The table below lists the maximum atomic spin moment and density of states near the Fermi level of 15 crystals that contain ruthenium, all of which were calculated with r2SCAN+rVV10 in VASP 6.6.1. Structural relaxation had already been carried out with PBE before these values were calculated.

```
crystal            structure  max. spin moment of an atom (μB)  DOS within 0.2 eV of the Fermi level (states/eV per atom)
Co2NiRu                 Pmm2                             1.989                                                       0.99
AlNi6Ru               P4/mmm                             1.772                                                       0.69
SrRuO3      cubic perovskite                             1.636                                                       0.24
Ba2RuSnO6             P4/mmm                             1.607                                                       0.19
MgRuO3                   R-3                             1.554                                                       0.27
Sr2RuSnO6               C2/m                             1.491                                                       0.43
Sr2HfRuO6               C2/m                             1.486                                                       0.28
BaSrRu2O6             P4/mmm                             1.474                                                       0.25
CaRuO3                I4/mcm                             1.464                                                       0.30
MnRuP2                Pmc2_1                             1.442                                                       0.33
BaSrHfRuO6             F-43m                             1.442                                                       0.27
Al5CoNi3Ru              Amm2                             1.114                                                       0.31
Ba2TaRuO6              Fm-3m                             0.768                                                       0.34
LaRu3Sn2              P6/mmm                             0.617                                                       0.87
PdRuSi                 P-62m                             0.528                                                       0.59
```

The density of states near the Fermi level ranges from 0.19 states/eV per atom for Ba2RuSnO6 up to 0.99 states/eV per atom for Co2NiRu. Knowing the density of states near the Fermi level of a crystal in this table tells us little about its maximum atomic spin moment. On average, the density of states near the Fermi level is 0.29 states/eV per atom among the 9 crystals that contain oxygen, compared with 0.63 states/eV per atom among the rest of the table.